### Computed ionisation energy, minimum direct gap and electron affinity of films that contain zinc

The table below lists the ionisation energy, minimum direct gap and electron affinity of 18 films that contain zinc, calculated with PBEsol in GPAW.

```json
[
  {"crystal": "SrZn2Sb2(10-11)", "crystal structure": "P-3m1", "film": "13.8 Å", "ionisation energy (eV)": 4.18, "minimum direct gap (eV)": 0.447, "electron affinity (eV)": 3.93},
  {"crystal": "Na2ZnSnO4(010)", "crystal structure": "C2/m", "film": "7.9 Å", "ionisation energy (eV)": 4.47, "minimum direct gap (eV)": 0.796, "electron affinity (eV)": 3.81},
  {"crystal": "Mg2ZnO3(001)", "crystal structure": "I4/mmm", "film": "6.3 Å", "ionisation energy (eV)": 4.56, "minimum direct gap (eV)": 3.120, "electron affinity (eV)": 2.42},
  {"crystal": "Zn5Te2S3(110)", "crystal structure": "–", "film": "10 Å, Te at the surface", "ionisation energy (eV)": 4.60, "minimum direct gap (eV)": 1.300, "electron affinity (eV)": 3.37},
  {"crystal": "MgZn2CdO4(010)", "crystal structure": "–", "film": "11 Å, Cd at the surface", "ionisation energy (eV)": 5.17, "minimum direct gap (eV)": 0.646, "electron affinity (eV)": 4.52},
  {"crystal": "ZnCd2Te3(11-20)", "crystal structure": "P3m1", "film": "6.7 Å", "ionisation energy (eV)": 5.26, "minimum direct gap (eV)": 1.607, "electron affinity (eV)": 3.68},
  {"crystal": "Zn2HgTe2Se(11-20)", "crystal structure": "P3m1", "film": "6.4 Å", "ionisation energy (eV)": 5.26, "minimum direct gap (eV)": 1.401, "electron affinity (eV)": 3.86},
  {"crystal": "Zn5Se3O2(110)", "crystal structure": "–", "film": "10 Å, O at the surface", "ionisation energy (eV)": 5.30, "minimum direct gap (eV)": 0.420, "electron affinity (eV)": 4.88},
  {"crystal": "ZnTl2GeSe4(100)", "crystal structure": "I-42m", "film": "4.0 Å", "ionisation energy (eV)": 5.32, "minimum direct gap (eV)": 0.837, "electron affinity (eV)": 4.48},
  {"crystal": "ZnCd2Te2Se(11-20)", "crystal structure": "P3m1", "film": "4.4 Å", "ionisation energy (eV)": 5.50, "minimum direct gap (eV)": 2.007, "electron affinity (eV)": 3.49},
  {"crystal": "ZnSe(10-10)", "crystal structure": "wurtzite", "film": "10.3 Å", "ionisation energy (eV)": 5.66, "minimum direct gap (eV)": 1.693, "electron affinity (eV)": 3.97},
  {"crystal": "Zn2CdSeS2(100)", "crystal structure": "Imm2", "film": "3.9 Å", "ionisation energy (eV)": 5.81, "minimum direct gap (eV)": 2.305, "electron affinity (eV)": 3.51},
  {"crystal": "Zn3SeS2(11-20)", "crystal structure": "P3m1", "film": "5.8 Å", "ionisation energy (eV)": 5.89, "minimum direct gap (eV)": 2.277, "electron affinity (eV)": 3.72},
  {"crystal": "ZnSiS3(010)", "crystal structure": "Cc", "film": "22.2 Å", "ionisation energy (eV)": 5.99, "minimum direct gap (eV)": 2.039, "electron affinity (eV)": 4.30},
  {"crystal": "ZnCd3Se2S2(010)", "crystal structure": "Cm", "film": "4.1 Å", "ionisation energy (eV)": 6.05, "minimum direct gap (eV)": 2.371, "electron affinity (eV)": 3.68},
  {"crystal": "Ta2ZnO6(001)", "crystal structure": "C2", "film": "17.5 Å", "ionisation energy (eV)": 6.06, "minimum direct gap (eV)": 3.893, "electron affinity (eV)": 2.18},
  {"crystal": "Zn2BeS3(11-20)", "crystal structure": "P3m1", "film": "3.7 Å", "ionisation energy (eV)": 6.38, "minimum direct gap (eV)": 3.374, "electron affinity (eV)": 3.00},
  {"crystal": "MgZn3S4(11-20)", "crystal structure": "P3m1", "film": "3.8 Å", "ionisation energy (eV)": 6.42, "minimum direct gap (eV)": 3.205, "electron affinity (eV)": 3.21}
]
```

A larger minimum direct gap mostly went together with a smaller electron affinity. Against the tendency, Zn3SeS2(11-20) shows a larger minimum direct gap than Zn5Te2S3(110) (2.277 eV vs. 1.300 eV), while its electron affinity is larger (3.72 eV vs. 3.37 eV). The minimum direct gap ranged from 0.420 eV for Zn5Se3O2(110) to 3.893 eV for Ta2ZnO6(001).